# Calculated formation energy and minimum direct gap for crystals of space group P3m1 that contain sulfur

For 8 crystals of space group P3m1 that contain sulfur, the formation energy and minimum direct gap given below were calculated with PBE using GPAW 26.7.0. The mean atomic mass is not a result of the calculations. It follows from the formula.

```
crystal      formation energy (eV/atom)  mean atomic mass (u)  minimum direct gap (eV)
Zn6TeS5                           -0.72                    57                    0.189
Zn6TeSe2S3                        -0.68                    65                    0.271
Zn5SnSe3S3                        -0.63                    65                    1.002
Mg2Zn3Hg3S8                       -0.71                    69                    0.480
Zn5Hg3S8                          -0.55                    74                    0.530
Zn2Hg2SeS3                        -0.45                    88                    0.184
Cd3HgSeS3                         -0.54                    89                    0.164
SnPb2TeS2                         -0.44                   121                    0.291
```

- Crystals with a higher formation energy mostly have a higher mean atomic mass as well.
- The tendency does not hold for Zn5SnSe3S3 and Mg2Zn3Hg3S8. Although Zn5SnSe3S3 has the higher formation energy, -0.63 eV/atom compared with -0.71 eV/atom, its mean atomic mass of 65 u is lower than the 69 u of Mg2Zn3Hg3S8.
- The highest formation energy belongs to SnPb2TeS2, at -0.44 eV/atom. The lowest belongs to Zn6TeS5, at -0.72 eV/atom.